The following table presents calculated values of the mean nearest-neighbour distance and formation energy for 18 crystals that contain gold. The calculations were performed in SIESTA 5.4.2 with PW91.

```
crystal,mean nearest-neighbour distance (Å),formation energy (eV/atom)
YTi2AuO6 (Pmn2_1),1.9630,-2.69
LuAuGe (P6_3mc),2.7567,-0.74
La2AlAgAu4 (R-3m),2.8559,-0.59
La2AgAu4Pb (R-3m),3.0240,-0.56
Cs2AuPtO6 (Fm-3m),2.2120,-0.49
LaHfCoAu (Amm2),2.6381,-0.27
AlNiCuAu (F-43m),2.6206,-0.21
Na4Au2CS (Amm2),2.4700,-0.18
Na4Au2SeC (Amm2),2.5263,-0.16
Ni3AuSn4 (P2/m),2.5937,-0.12
Cu2AuAsS4 (P-42m),2.3403,-0.10
AuBiTeSe (R3m),2.9296,-0.06
CoAuSi2 (Pmn2_1),2.3648,-0.06
Ag2AuSn (Amm2),2.9870,-0.04
Cu2AuAsSe4 (P-42m),2.4630,0.04
Cu2AuSn (Amm2),2.7271,0.04
Cu2Ag3AuSn2 (Pm),2.7999,0.05
Au5Sb (R32),2.9491,0.06
```

There is no evident relation in this table between the mean nearest-neighbour distance of a crystal and its formation energy. Of the crystals in the table, La2AgAu4Pb has the largest mean nearest-neighbour distance (3.0240 Å) and YTi2AuO6 the smallest (1.9630 Å).